Longitudinal speed of sound and minimum direct gap calculated for crystals that contain cadmium

The table gives the longitudinal speed of sound and minimum direct gap calculated for 9 crystals that contain cadmium. The calculations were performed with the unnamed code at the r2SCAN level.

| crystal | structure | longitudinal speed of sound (km/s) | minimum direct gap (eV) |
|---|---|---|---|
| ZnCdSnO4 | Pmma | 5.80 | 1.226 |
| Mg2Cd3S5 | I-4m2 | 4.76 | 2.342 |
| ZnCd5SeS5 | P31m | 4.22 | 1.575 |
| MgCdSe2 | P-4m2 | 4.03 | 2.048 |
| Cd5Se2S3 | I-4m2 | 3.93 | 1.256 |
| Al2CdTe4 | P-42m | 3.43 | 1.969 |
| Na2SrCdSb2 | Pmc2_1 | 3.40 | 0.643 |
| CdAg2SnTe3S | Cc | 3.24 | 0.196 |
| ZnCdSb4 | F222 | 3.17 | 0.301 |

Crystals with a higher longitudinal speed of sound tend to have a larger minimum direct gap as well. Contrary to this tendency, ZnCdSnO4 has a higher longitudinal speed of sound than MgCdSe2 (5.80 km/s against 4.03 km/s), while its minimum direct gap is smaller (1.226 eV against 2.048 eV).

The highest longitudinal speed of sound in the table is found for ZnCdSnO4 (5.80 km/s), and the lowest for ZnCdSb4 (3.17 km/s). Although Al2CdTe4 and Na2SrCdSb2 have nearly equal values of the longitudinal speed of sound, 3.43 km/s and 3.40 km/s, the minimum direct gap is 1.969 eV for Al2CdTe4 and 0.643 eV for Na2SrCdSb2.